Computed change in volume per atom, substitution energy and distance to the site's neighbours for gold-doped crystals

The following table summarizes the change in volume per atom, substitution energy and distance to the site's neighbours calculated for 17 gold-doped crystals, where every calculation used r2SCAN in VASP.

<table>
<tr><th>crystal</th><th>crystal structure</th><th>defect</th><th>change in volume (%)</th><th>substitution energy (eV)</th><th>mean distance to neighbours (Å)</th></tr>
<tr><td>PtRu2</td><td>R32</td><td>Au-doped, cell of 24 atoms</td><td>1.28</td><td>1.3</td><td>2.7685</td></tr>
<tr><td>V3Pd</td><td>Pm-3n</td><td>Au-doped, cell of 32 atoms</td><td>0.48</td><td>0.3</td><td>2.7014</td></tr>
<tr><td>AlPt3</td><td>P4/mbm</td><td>Au-doped, cell of 32 atoms</td><td>0.47</td><td>0.6</td><td>2.8504</td></tr>
<tr><td>Al5Cu</td><td>P-3m1</td><td>Au-doped, cell of 24 atoms</td><td>1.64</td><td>−0.4</td><td>2.7413</td></tr>
<tr><td>Co3IrSi4</td><td>R3</td><td>Au-doped, cell of 32 atoms</td><td>1.06</td><td>3.0</td><td>2.6339</td></tr>
<tr><td>Zn2Cd4Se5S</td><td>P3m1</td><td>Au-doped, cell of 36 atoms</td><td>0.49</td><td>2.5</td><td>2.6090</td></tr>
<tr><td>Ag</td><td>fcc</td><td>Au-doped, cell of 27 atoms</td><td>0.06</td><td>−0.2</td><td>2.9072</td></tr>
<tr><td>Y3Pd4</td><td>R-3</td><td>Au-doped, cell of 28 atoms</td><td>0.56</td><td>0.1</td><td>2.9803</td></tr>
<tr><td>ZnCd3Te4</td><td>P-43m</td><td>Au-doped, cell of 32 atoms</td><td>0.23</td><td>1.6</td><td>2.7330</td></tr>
<tr><td>Mg</td><td>fcc</td><td>Au-doped, cell of 27 atoms</td><td>−2.73</td><td>−1.1</td><td>3.0653</td></tr>
<tr><td>Al4CuPt3</td><td>R3</td><td>Au-doped, cell of 32 atoms</td><td>1.11</td><td>−0.1</td><td>2.6534</td></tr>
<tr><td>CuPt7</td><td>Fm-3m</td><td>Au-doped, cell of 32 atoms</td><td>0.49</td><td>0.5</td><td>2.7848</td></tr>
<tr><td>In2Pt</td><td>antifluorite</td><td>Au-doped, cell of 24 atoms</td><td>0.87</td><td>0.8</td><td>2.8384</td></tr>
<tr><td>BaPd2</td><td>cubic Laves</td><td>Au-doped, cell of 24 atoms</td><td>0.82</td><td>0.0</td><td>2.8415</td></tr>
<tr><td>FeNiSb</td><td>R3m</td><td>Au-doped, cell of 24 atoms</td><td>3.17</td><td>1.0</td><td>2.6883</td></tr>
<tr><td>CaMg3H8</td><td>Immm</td><td>Au-doped, cell of 24 atoms</td><td>2.24</td><td>3.0</td><td>1.9138</td></tr>
<tr><td>Bi2SeO2</td><td>I4/mmm</td><td>Au-doped, cell of 25 atoms</td><td>6.15</td><td>2.1</td><td>2.5494</td></tr>
</table>

In general, a higher substitution energy goes along with a smaller distance to the site's neighbours in this set. Not all pairs follow the trend. For Au-doped In2Pt, the substitution energy is higher than for Au-doped Al4CuPt3 (0.8 eV against −0.1 eV), while the distance to the site's neighbours of Au-doped In2Pt (2.8384 Å) is larger than that of Au-doped Al4CuPt3 (2.6534 Å). An additional exception appears for Au-doped AlPt3 and Au-doped Al5Cu, where the higher substitution energy belongs to Au-doped AlPt3 (0.6 eV, as opposed to −0.4 eV) even though the distance to the site's neighbours of Au-doped AlPt3 is larger (2.8504 Å compared with 2.7413 Å). A mean substitution energy of 0.0 eV is found for the 3 crystals that contain copper, against 1.1 eV for the remaining crystals. All defects are neutral, and their energies refer to atoms exchanged with the pure elements.